Below are 7 sheets that contain nitrogen with their mean nearest-neighbour distance, ionisation energy and energy above the bulk. All values were calculated with r2SCAN+D3(BJ) using VASP 6.6.1.

| crystal | form | mean nearest-neighbour distance (Å) | ionisation energy (eV) | energy above the bulk (J/m²) |
|---|---|---|---|---|
| B2AsN | single layer | 1.5929 | 5.399 | 0.080 |
| ZrBrN | 3 layers | 2.3464 | 6.695 | 0.243 |
| ZrIN | single layer | 2.4197 | 6.188 | 0.245 |
| ZrNCl | 2 layers | 2.3370 | 6.849 | 0.278 |
| B4PN3 | 2 layers | 1.5090 | 6.226 | 0.300 |
| FeSn2C6N6 | single layer | 1.3473 | 5.742 | 0.340 |
| AgNO2 | 3 layers | 1.4826 | 6.549 | 0.634 |

- On the whole, as energy above the bulk rises, mean nearest-neighbour distance falls, with some departures.
- An exception: ZrIN, with energy above the bulk 0.245 J/m², has a mean nearest-neighbour distance of 2.4197 Å, while B2AsN, with energy above the bulk 0.080 J/m², has 1.5929 Å. So ZrIN has the higher energy above the bulk, but its mean nearest-neighbour distance is larger.
- The highest energy above the bulk in the table belongs to AgNO2 (0.634 J/m²), the lowest to B2AsN (0.080 J/m²).